**Screening of crystals of space group Imm2 by effective electron mass, volume per atom, formation energy and band gap**

For this screening we calculated the effective electron mass, volume per atom, formation energy and band gap of 8 crystals of space group Imm2 using r2SCAN+rVV10 as implemented in VASP, and the results are collected in the table.

| crystal | electron mass (mₑ) | volume per atom (Å³) | formation energy (eV/atom) | band gap (eV) |
|---|---|---|---|---|
| AlIn2SbAs2 | 0.05 | 28.38 | −0.3234 | 0.43 |
| YGaInN3 | 0.13 | 12.26 | −0.7232 | 1.12 |
| B4PN3 | 0.44 | 10.79 | −0.7950 | 1.72 |
| AlGaTeS2 | 0.37 | 25.21 | −0.8933 | 2.33 |
| YScInN3 | 0.42 | 12.88 | −1.4297 | 1.59 |
| YScGaN3 | 0.38 | 11.91 | −1.4315 | 1.33 |
| LaLuAl2O6 | 0.81 | 10.38 | −3.7008 | 4.92 |
| LaYAl2O6 | 0.75 | 10.46 | −3.7384 | 4.63 |

The volume per atom spans from 10.38 Å³ for LaLuAl2O6 up to 28.38 Å³ for AlIn2SbAs2. Sorting the table by volume per atom shows that the effective electron mass mostly goes the other way, so a larger volume per atom tends to go with a smaller effective electron mass. An exception to this trend shows up with AlGaTeS2 and YGaInN3. Although AlGaTeS2 has the larger volume per atom of the two (25.21 Å³ against 12.26 Å³), its effective electron mass is larger, at 0.37 mₑ against 0.13 mₑ. The mean volume per atom is 11.88 Å³ among the 4 crystals that contain yttrium and 18.69 Å³ among the rest.